Lattice parameter c and effective hole mass of crystals of space group Pm that contain nitrogen

For 8 crystals of space group Pm that contain nitrogen, the lattice parameter c and effective hole mass were calculated with LAK, using VASP. The results are given in the following table.

\begin{tabular}{lrr}
\hline
crystal & c (Å) & hole mass (mₑ) \\
\hline
Sc2ZnSnN4 & 6.08 & 2.368 \\
AlIn3N4 & 6.03 & 0.331 \\
ScZnAlSnN4 & 5.87 & 0.592 \\
GaIn2BN4 & 5.75 & 0.319 \\
ZnGa2SnN4 & 5.74 & 0.421 \\
Ga2InBN4 & 5.49 & 0.459 \\
ScGa2BN4 & 5.45 & 0.476 \\
AlGa2BN4 & 5.29 & 0.604 \\
\hline
\end{tabular}

No clear connection between the lattice parameter c and the effective hole mass is apparent in these data.